Calculated formation energy, band gap and mean nearest-neighbour distance of crystals of three elements

The formation energy, band gap and mean nearest-neighbour distance of 15 crystals of three elements were calculated with LDA in Quantum ESPRESSO and are tabulated below.

| crystal | structure | formation energy (eV/atom) | band gap (eV) | mean nearest-neighbour distance (Å) |
|---|---|---|---|---|
| AlRuMo2 | Heusler | 0.1725 | 0.00 | 2.652 |
| InAg2Au | P-3m1 | 0.0161 | 0.00 | 2.835 |
| GaIn2Sb3 | I-4m2 | -0.0855 | 0.00 | 2.713 |
| AlIn2Sb3 | I-4m2 | -0.1012 | 0.23 | 2.720 |
| MgGa5P4 | R3m | -0.2191 | 0.00 | 2.349 |
| AlInTe2 | Pnma | -0.2702 | 0.00 | 2.730 |
| Al4As3P | Pm-3m | -0.2731 | 0.00 | 2.584 |
| CdPbS2 | R3m | -0.4717 | 0.98 | 2.566 |
| InAlN2 | P-6m2 | -0.6227 | 0.89 | 2.034 |
| Al8Pt5Ru3 | Pm-3m | -0.9053 | 0.00 | 2.586 |
| InBiO4 | Cmcm | -1.1602 | 0.00 | 2.020 |
| RbAgF3 | cubic perovskite | -2.0288 | 0.00 | 2.307 |
| V2InO4 | spinel | -2.0972 | 0.00 | 2.028 |
| Na2MoO4 | spinel | -2.3057 | 4.50 | 1.928 |
| AlGaO3 | R-3 | -2.8085 | 4.35 | 1.868 |

In most cases the mean nearest-neighbour distance is larger where the formation energy is higher. The tendency does not hold for AlRuMo2 and AlInTe2: the formation energy of AlRuMo2 is higher (0.1725 eV/atom against -0.2702 eV/atom), while its mean nearest-neighbour distance is smaller (2.652 Å against 2.730 Å). The mean nearest-neighbour distance ranges from 1.868 Å for AlGaO3 to 2.835 Å for InAg2Au.